**Crystals of space group Cm and their calculated Fermi velocity and density of states near the Fermi level**

The Fermi velocity and density of states near the Fermi level given below for 7 crystals of space group Cm come from calculations with LDA in VASP 6.6.1. The geometries used here come from earlier relaxations with PBE. The mean atomic mass needs no calculation, as it follows from the formula alone.

```
crystal   mean Fermi velocity (×10⁵ m/s)  DOS within 0.2 eV of the Fermi level (states/eV per atom)  mean atomic mass (u)
GaNiAgPd                           5.150                                                        0.5                    86
TaNbCN                             3.372                                                        0.5                    75
ZnNiAgPd                           4.302                                                        0.6                    85
VCrH                               2.744                                                        0.6                    35
NiCuAgPd                           2.725                                                        0.9                    84
NiAgAuPd                           2.697                                                        1.0                   117
NiCu2Ru                            2.015                                                        1.3                    72
```

There is a general tendency for the Fermi velocity to be lower where the density of states near the Fermi level is higher. ZnNiAgPd and TaNbCN go against this tendency: with a density of states near the Fermi level of 0.6 states/eV per atom, ZnNiAgPd exceeds TaNbCN (0.5 states/eV per atom) in this respect, yet its Fermi velocity, 4.302 ×10⁵ m/s, is higher than that of TaNbCN, 3.372 ×10⁵ m/s. Across the table, the Fermi velocity ranges from 2.015 ×10⁵ m/s for NiCu2Ru to 5.150 ×10⁵ m/s for GaNiAgPd.